**Crystals that contain chlorine: effective electron mass, band gap and mean nearest-neighbour distance**

For 8 crystals that contain chlorine, the effective electron mass, band gap and mean nearest-neighbour distance were calculated with PBEsol in VASP 6.6.1. The values are given below.

| crystal | electron mass (mₑ) | band gap (eV) | mean nearest-neighbour distance (Å) |
|---|---|---|---|
| Na3BrCl2 (P-3m1) | 0.4 | 4.170 | 2.837 |
| Mg2NCl (R-3m) | 0.2 | 2.361 | 2.291 |
| BaCl2 (P-62m) | 0.6 | 4.385 | 3.124 |
| CsSnI2Cl (Pmmm) | 0.8 | 1.506 | 3.163 |
| Ca4CCl4 (I4/mmm) | 0.4 | 0.712 | 2.693 |
| Cs2InAgCl4F2 (I4/mmm) | 0.3 | 1.147 | 2.601 |
| K4ICl3 (Pm-3m) | 0.4 | 4.520 | 3.250 |
| SnPbBiSbCl2O4 (Cm) | 0.3 | 1.443 | 2.398 |

Of all entries, the effective electron mass is largest for CsSnI2Cl, at 0.8 mₑ, and smallest for Mg2NCl, at 0.2 mₑ. Crystals with a larger mean nearest-neighbour distance mostly have a larger effective electron mass as well. K4ICl3 and BaCl2 run against this. K4ICl3 has the larger mean nearest-neighbour distance (3.250 Å against 3.124 Å), but its effective electron mass, 0.4 mₑ, is smaller than the 0.6 mₑ of BaCl2.

Band gaps from PBEsol are, as a rule, smaller than the measured gaps.